### Results for crystals that contain antimony: effective hole mass, density and mean nearest-neighbour distance

We calculated the effective hole mass, density and mean nearest-neighbour distance of 6 crystals that contain antimony. The calculations used optB88-vdW and were run in CP2K.

| crystal | hole mass (mₑ) | density (g/cm³) | mean nearest-neighbour distance (Å) |
|---|---|---|---|
| Ga5SbAsP3 (P1) | 0.1 | 4.543 | 2.4360 |
| Ca6BiSbN2 (Fm-3m) | 0.1 | 4.264 | 2.6456 |
| Al2SbAs (R3m) | 0.2 | 3.878 | 2.5433 |
| AlSb (wurtzite) | 0.2 | 4.086 | 2.6944 |
| Al7Sb2P5 (R3m) | 0.3 | 2.997 | 2.4191 |
| Cs2NaSbCl6 (Fm-3m) | 2.1 | 3.303 | 2.9097 |

The density ranges from 2.997 g/cm³ for Al7Sb2P5 to 4.543 g/cm³ for Ga5SbAsP3. Crystals with a larger effective hole mass mostly have a lower density. Cs2NaSbCl6 and Al7Sb2P5 go against this. Cs2NaSbCl6 has a larger effective hole mass (2.1 mₑ against 0.3 mₑ), yet its density is higher (3.303 g/cm³ against 2.997 g/cm³).